Films that contain tin and their calculated density of states near the Fermi level and mean nearest-neighbour distance

Listed below are the calculated density of states near the Fermi level and mean nearest-neighbour distance of 12 films that contain tin. The calculations were done with PBEsol in VASP.

| crystal | crystal structure | film | DOS within 0.2 eV of the Fermi level (states/eV per atom) | mean nearest-neighbour distance (Å) |
|---|---|---|---|---|
| WSnO4(100) | Cmmm | 6.8 Å | 0.23 | 1.9408 |
| CoSn(10-10) | P6/mmm | 15.1 Å | 0.82 | 2.5459 |
| Cu2Ag2AuSn(001) | – | 13 Å, Au at the surface | 0.40 | 2.6532 |
| SnAs(110) | rock salt | 4.0 Å | 0.79 | 2.6989 |
| Y2AlSi2Sn(010) | C2/m | 6.2 Å | 0.52 | 2.7389 |
| Ag2PdSn(100) | Pmmn | 7.0 Å | 0.41 | 2.7738 |
| CdAuSn2(10-10) | – | 12 Å, Sn at the surface | 0.39 | 2.7864 |
| AuSn(10-10) | NiAs type | 15.0 Å | 0.42 | 2.7912 |
| Si2Sn9(001) | – | 9 Å, Si at the surface | 0.48 | 2.8245 |
| Rb2BaZn6Sn6(100) | – | 7 Å, Rb at the surface | 0.46 | 2.8771 |
| BaZn2Sn2(100) | – | 7 Å, Ba at the surface | 0.41 | 2.8829 |
| Sn3Pb2Sb5(100) | – | 15 Å, Pb at the surface | 0.45 | 3.0210 |

The density of states near the Fermi level ranges from 0.23 states/eV per atom for WSnO4(100) to 0.82 states/eV per atom for CoSn(10-10). Knowing the mean nearest-neighbour distance of a crystal in this set tells one little about its density of states near the Fermi level. The mean nearest-neighbour distance hardly distinguishes SnAs(110) (2.6989 Å) from Y2AlSi2Sn(010) (2.7389 Å), but the density of states near the Fermi level does: 0.79 states/eV per atom against 0.52 states/eV per atom.